The table lists the maximum atomic spin moments of 13 crystals that contain oxygen, calculated with r2SCAN in VASP 6.6.1. The geometries were taken from an earlier relaxation with PBE+U. Unlike the other columns, the mean atomic mass was derived from the formula rather than calculated.

| crystal | max. spin moment of an atom (μB) | mean atomic mass (u) |
|---|---|---|
| Mn2SbO4 (P-1) | 4.5 | 42.23 |
| Rb2K2Mn3O5 (P-1) | 4.4 | 41.16 |
| Sr2FeSbO6 (C2/m) | 4.1 | 44.88 |
| RbMnGeO4 (Pna2_1) | 3.7 | 39.58 |
| Cr5Ag7O12 (C2) | 3.0 | 50.29 |
| BaSr2Mn3O9 (P6_3/mmc) | 2.8 | 41.42 |
| Sr4CoMoO8 (Cmmm) | 2.7 | 45.24 |
| SrCr4Cu3O12 (Im-3) | 2.6 | 33.91 |
| MgCr3NiO8 (P2_1) | 2.3 | 28.23 |
| Ni2P2O7 (P2_1/c) | 1.7 | 26.48 |
| Sr2V6O13 (Cm) | 1.7 | 32.80 |
| Li3Ni2BiO6 (C2/m) | 1.6 | 36.93 |
| Ca2NiSi2O7 (P-42_1m) | 1.6 | 25.58 |

The mean maximum atomic spin moment was 3.9 μB among the 4 crystals that contain manganese and 2.4 μB among the others. A larger maximum atomic spin moment was, as a rule, accompanied by a higher mean atomic mass. Against this tendency, the maximum atomic spin moment of Rb2K2Mn3O5 (4.4 μB) exceeded that of Sr4CoMoO8 (2.7 μB), while the mean atomic mass of Rb2K2Mn3O5, at 41.16 u, was lower than that of Sr4CoMoO8, at 45.24 u. A second deviation was observed for Mn2SbO4, whose maximum atomic spin moment of 4.5 μB exceeded the 3.0 μB of Cr5Ag7O12, and whose mean atomic mass of 42.23 u was nonetheless lower than that of Cr5Ag7O12 (50.29 u).